The table lists lattice parameter c and minimum direct gap for 11 crystals of space group R3 that contain oxygen. We compute all values with RPBE in SIESTA 5.4.2.

```
crystal     c (Å)  minimum direct gap (eV)
Sc3InO6    14.600                      3.7
LaSc3O6    14.591                      4.2
LaSc2AlO6  14.565                      4.2
YSc2AlO6   14.367                      4.4
TaNbCu2O6  14.298                      0.8
Sc2AlInO6  14.261                      3.4
Li2TaNbO6  14.057                      3.5
Sc3AlO6    14.038                      4.4
TaNbAg2O6  14.026                      2.2
Mg2TiSiO6  13.876                      3.4
Sc2AlGaO6  13.768                      4.3
```

For the lattice parameter c, Sc3InO6 leads the table with 14.600 Å, and Sc2AlGaO6 comes last with 13.768 Å. In this table the lattice parameter c and the minimum direct gap show no clear relation.